The table below lists 13 point defects in crystals that contain hafnium with their distance to the site's neighbours, change in volume per atom and density of states near the Fermi level. All values were calculated with PBEsol in the unnamed code.

\begin{tabular}{lrrrrr}
\hline
crystal & crystal structure & defect & mean distance to neighbours (Å) & change in volume (\%) & DOS within 0.4 eV of the Fermi level (states/eV per atom) \\
\hline
Hf3Ge2 & P4/mbm & V-doped, cell of 30 atoms & 2.686 & -1.3 & 0.615 \\
HfNi2Si2 & I4/mmm & W-doped, cell of 45 atoms & 2.924 & -1.0 & 0.533 \\
ZrHf2C2 & R-3m & N-doped, cell of 35 atoms & 2.283 & -0.6 & 0.482 \\
Hf2Ti3C2N3 & R3m & Ta-doped, cell of 40 atoms & 2.204 & -0.5 & 0.314 \\
Zr3HfC4 & Cmmm & Ti-doped, −2.4\% biaxial strain in the (110) plane, cell of 32 atoms & 2.258 & -0.5 & 0.152 \\
Zr2HfN3 & P-3m1 & 25\% Na & 2.333 & 0.2 & 0.291 \\
HfSi2 & Cmcm & 5\% Ga & 2.716 & 0.5 & 0.228 \\
HfC & rock salt & F-doped, cell of 32 atoms & 2.429 & 0.6 & 0.197 \\
HfN & rock salt & Y-doped, cell of 32 atoms & 2.319 & 1.2 & 0.288 \\
ZrHf5CN5 & Cm & P-doped, cell of 48 atoms & 2.424 & 1.8 & 0.298 \\
Zr3HfCN3 & Amm2 & Pb-doped, cell of 32 atoms & 2.460 & 2.7 & 0.278 \\
Hf2CO & R-3m & 14.3\% S & 2.417 & 2.7 & 0.327 \\
HfTi2CN2 & I4/mmm & Se-doped, cell of 30 atoms & 2.461 & 4.9 & 0.319 \\
\hline
\end{tabular}

W-doped HfNi2Si2 comes out on top in distance to the site's neighbours, at 2.924 Å, while Ta-doped Hf2Ti3C2N3 sits at the bottom with 2.204 Å. We do not see any clear link between distance to the site's neighbours and density of states near the Fermi level for these crystals. The distance to the site's neighbours of N-doped ZrHf2C2 (2.283 Å) is very close to that of Ti-doped Zr3HfC4 (2.258 Å). Their density of states near the Fermi level, 0.482 states/eV per atom and 0.152 states/eV per atom, is clearly different. Taking only the 8 crystals that contain carbon, the mean distance to the site's neighbours comes to 2.367 Å. The rest of the table gives 2.596 Å.